Computed values of density of states near the Fermi level and Fermi velocity: crystals of space group P4mm

The table lists density of states near the Fermi level and Fermi velocity for 7 crystals of space group P4mm, calculated with PBE in FLEUR. Structures: relaxed with PBEsol prior to the calculations reported here. Mean atomic masses are taken from the formulas, not from the calculations.

```
crystal   DOS within 0.2 eV of the Fermi level (states/eV per atom)  mean Fermi velocity (×10⁵ m/s)  mean atomic mass (u)
CoPtRhRu                                                        1.2                             3.6                   114
ZrTaZnPt                                                        0.9                             3.8                   133
TaNbW2                                                          0.6                             7.2                   160
NiPtSi2                                                         0.3                             5.5                    77
TaAlCoRu                                                        0.6                             3.3                    92
CuBiO2                                                          0.2                             5.3                    76
TiWGe2                                                          0.5                             4.9                    94
```

Across the table, the density of states near the Fermi level ranges from 0.2 states/eV per atom for CuBiO2 to 1.2 states/eV per atom for CoPtRhRu. Crystals with a higher mean atomic mass tend to have a higher density of states near the Fermi level. The tendency does not hold in every case. Compare TaNbW2 and CoPtRhRu: the former has the higher mean atomic mass (160 u against 114 u), but its density of states near the Fermi level is lower (0.6 states/eV per atom against 1.2 states/eV per atom). Mean density of states near the Fermi level: 0.8 states/eV per atom for the 3 crystals that contain platinum, 0.5 states/eV per atom for the rest.